The table lists electron affinity, band gap and ionisation energy for 7 films with (001) faces, calculated with HSE03 in VASP. Before these calculations, all structures had been relaxed with PBE.

| crystal | crystal structure | film | electron affinity (eV) | band gap (eV) | ionisation energy (eV) |
|---|---|---|---|---|---|
| TiO2(001) | C2/m | 12.7 Å | 4.04 | 3.76 | 7.791 |
| ScN(001) | – | 14 Å, Sc at the surface | 3.18 | 0.77 | 3.953 |
| SnF2(001) | P4_12_12 | 10.6 Å | 2.09 | 4.12 | 6.213 |
| SiGeO4(001) | P2/c | 7.0 Å | 4.10 | 4.26 | 8.352 |
| GeO2(001) | P4_12_12 | 11.0 Å | 5.73 | 3.44 | 9.163 |
| Ge(001) | diamond | 13.0 Å, H-capped | 3.67 | 1.23 | 4.898 |
| NaMgAs(001) | P4/nmm | 21.6 Å | 1.77 | 1.49 | 3.252 |

Electron affinity and ionisation energy tend to rise together: where electron affinity is larger, ionisation energy is mostly higher. ScN(001) and SnF2(001) depart from this. The electron affinity of ScN(001) is larger (3.18 eV against 2.09 eV), but its ionisation energy is lower (3.953 eV against 6.213 eV). The highest ionisation energy belongs to GeO2(001), at 9.163 eV. The lowest belongs to NaMgAs(001), at 3.252 eV.